### Density and volume per atom across a set of crystals of space group Pmm2 that contain platinum

I ran PET-OMat-S calculations in UPET 0.3.1 for 14 crystals of space group Pmm2 that contain platinum, and the table gives the resulting density and volume per atom. The mean atomic mass did not need a calculation and simply followed from the chemical formula.

```
crystal      density (g/cm³)  mean atomic mass (u)  volume per atom (Å³)
Mn2CoNi4Pt            10.440                    75                11.903
MnFeNiPt              11.543                    91                13.111
Zn3Pt3As2             12.034                   116                16.062
Cu5AgPtRu             11.198                    90                13.379
Co2PtRuSi8             6.183                    53                14.295
Co4Cu5Pt3             12.380                    95                12.728
Zn3Pt3Sb2             11.988                   128                17.746
Cu4Ag3Pt              11.027                    97                14.549
PtIr5W6               20.516                   188                15.238
MnFeNi4Pt2            12.181                    92                12.537
In2Cd3Pt3             12.588                   144                18.997
FeCuAuPt              14.649                   128                14.493
Zn3Pt3Bi2             13.075                   150                19.039
Fe3CoAg4Pt4           13.116                   120                15.174
```

The density ranged from 6.183 g/cm³ for Co2PtRuSi8 up to 20.516 g/cm³ for PtIr5W6. Crystals with a higher density mostly had a higher mean atomic mass as well. One exception was Co4Cu5Pt3: its density was higher than that of Zn3Pt3Sb2 (12.380 g/cm³ against 11.988 g/cm³), yet its mean atomic mass was lower (95 u against 128 u). Co4Cu5Pt3 had the lighter atoms, yet Zn3Pt3Sb2 was less dense. The reason was the larger volume per atom of Zn3Pt3Sb2, 17.746 Å³ compared with 12.728 Å³, since density is the mean atomic mass divided by the volume per atom. I found a further exception in MnFeNiPt compared with Cu4Ag3Pt. The density of MnFeNiPt was higher (11.543 g/cm³ vs. 11.027 g/cm³), but the mean atomic mass of MnFeNiPt was lower (91 u vs. 97 u). Cu4Ag3Pt came out less dense than MnFeNiPt even though its atoms were heavier. This was because they took up more room, 14.549 Å³ per atom against 13.111 Å³, and density is the mean atomic mass divided by the volume per atom. Down one group, the density did not move consistently in one direction, as the series Zn3Pt3As2 12.034 g/cm³, Zn3Pt3Sb2 11.988 g/cm³, Zn3Pt3Bi2 13.075 g/cm³ showed.